Each row is one of 8 crystals of space group F-43m, and the columns give its lattice parameter a and Fermi velocity as calculated with PBEsol using GPAW 26.7.0.

```
crystal    a (Å)  mean Fermi velocity (×10⁵ m/s)
TiInFeCo  5.9751                            2.14
AlNiAgRu  6.0139                            2.50
CrCdFeCo  6.0189                            1.25
GaCu2Ag   6.0198                           12.11
TiGaAgPd  6.2483                            3.07
TaReW2    6.3231                            4.95
LuYCuOs   6.6980                            5.71
MgZnAgPb  6.8931                           10.54
```

There is a clear tendency in the table. Crystals whose Fermi velocity is higher usually have a lattice parameter a that is larger. One pair that goes against it is GaCu2Ag (Fermi velocity 12.11 ×10⁵ m/s, lattice parameter a 6.0198 Å) and TaReW2 (Fermi velocity 4.95 ×10⁵ m/s, lattice parameter a 6.3231 Å). GaCu2Ag has the higher Fermi velocity, yet its lattice parameter a is smaller. These calculations say nothing about whether each crystal can actually be made. Some exist only on paper.